# Films that contain molybdenum: surface energy and mean nearest-neighbour distance

Table below has 14 films that contain molybdenum. Columns: surface energy and mean nearest-neighbour distance. All values calculated with PBEsol in VASP.

```
crystal             crystal structure    film  surface energy (J/m²)  mean nearest-neighbour distance (Å)
TiMoN2O2(001)                    C2/m  12.6 Å                   0.77                                1.840
MoP4(001)                        C2/c   8.1 Å                   1.19                                2.218
MoSiO4(100)                      Cmmm   9.5 Å                   1.59                                1.819
Ni2MoSi3(11-20)                   R3m   7.5 Å                   2.02                                2.295
Co2NiMo2Si4(11-20)               P3m1   7.5 Å                   2.20                                2.293
Ti2AlMo(110)                  Heusler   4.4 Å                   2.29                                2.573
WMoSi4(110)                      C2/m   8.9 Å                   2.48                                2.538
MoSi2(001)                     I4/mmm   3.9 Å                   2.58                                2.477
Ni2Mo(110)                       Immm  10.5 Å                   2.58                                2.512
NbWMo(010)                       Fmm2   9.0 Å                   3.03                                2.700
RuMo(100)                          C2  14.0 Å                   3.08                                2.574
Nb2WMo2(100)                     C2/m   6.5 Å                   3.09                                2.634
WMo2(010)                        Fmmm   8.9 Å                   3.26                                2.657
W3Mo2(010)                       Fmmm   6.7 Å                   3.44                                2.666
```

Surface energy and mean nearest-neighbour distance tend to rise together here. There are exceptions. One case that does not fit: MoSi2(001) against Ti2AlMo(110). The surface energy of MoSi2(001) is higher (2.58 J/m² against 2.29 J/m²). Its mean nearest-neighbour distance is smaller (2.477 Å against 2.573 Å). Mean surface energy for the 5 crystals that contain tungsten: 3.06 J/m². For the rest: 2.03 J/m².